## Point defects in crystals that contain indium, calculated distance to the site's neighbours and change in volume per atom

The table lists distance to the site's neighbours and change in volume per atom for 6 point defects in crystals that contain indium. All values were calculated at the CHGNet 0.3.0+D3(BJ) level with the chgnet package.

| crystal | crystal structure | defect | mean distance to neighbours (Å) | change in volume (%) |
|---|---|---|---|---|
| AlInO3 | R3m | 16.7% N | 1.95 | 1.205 |
| ScAl2InO6 | R3 | Mo-doped, cell of 40 atoms | 2.17 | 0.506 |
| GaInN2 | P-4m2 | Hg-doped, cell of 32 atoms | 2.24 | 2.683 |
| Al4In3As7 | R3m | P-doped, cell of 42 atoms | 2.36 | −0.718 |
| Sc2Al2InN5 | C2/m | S-doped, cell of 30 atoms | 2.46 | 4.930 |
| GaInAs2 | R3m | Si-doped, cell of 28 atoms | 2.48 | −0.386 |

S-doped Sc2Al2InN5 has the largest change in volume per atom here (4.930 %). P-doped Al4In3As7 has the smallest (−0.718 %). The distance to the site's neighbours does not follow the change in volume per atom in any obvious way.